**Crystals that contain ruthenium: minimum optical phonon frequency, density and elastic constant C12**

Below are 15 crystals that contain ruthenium. For each, minimum optical phonon frequency, density and elastic constant C12 were calculated with PBEsol, using the unnamed plane-wave code.

```
crystal	structure	min. optical phonon at Γ (cm⁻¹)	density (g/cm³)	C12 (GPa)
TiRuWC	P-6m2	57	11.521	183.6
ZrNbRuC	P-6m2	49	8.649	136.6
Ru4Si3Sn	R3	136	9.022	154.7
Ba2ZrRuO6	Fm-3m	114	6.940	93.6
TiAgRuW	P4mm	120	11.756	151.6
FeCoRuSi	F-43m	236	8.699	198.0
TaCuRu2	Heusler	155	13.282	232.9
Zr3RuN4	I4/mmm	-121	7.898	128.8
HfRuN	P3m1	137	12.375	181.1
NiRhRu2	P3m1	119	11.816	195.6
Al5CuRuW	P4/mmm	111	7.158	141.8
Ba2TaRuO6	Fm-3m	120	8.322	104.9
TiAgPtRu	F-43m	132	12.514	214.5
TiGaAgRu	I-4m2	104	9.190	197.0
AgRu2W	Heusler	118	13.985	266.7
```

A higher density mostly goes with a higher elastic constant C12. Compare TiAgRuW and FeCoRuSi. For TiAgRuW, the density is 11.756 g/cm³, for FeCoRuSi it is 8.699 g/cm³. So the density of TiAgRuW is higher. But the elastic constant C12 of TiAgRuW, 151.6 GPa, is lower than that of FeCoRuSi, 198.0 GPa. HfRuN and TiGaAgRu form a further exception. HfRuN has the higher density (12.375 g/cm³, with 9.190 g/cm³ for TiGaAgRu). Its elastic constant C12 is nevertheless lower (181.1 GPa, with 197.0 GPa for TiGaAgRu). The table gives the phonon frequencies. Imaginary frequencies are written as negative numbers. Where one occurs, the structure is not stable as given.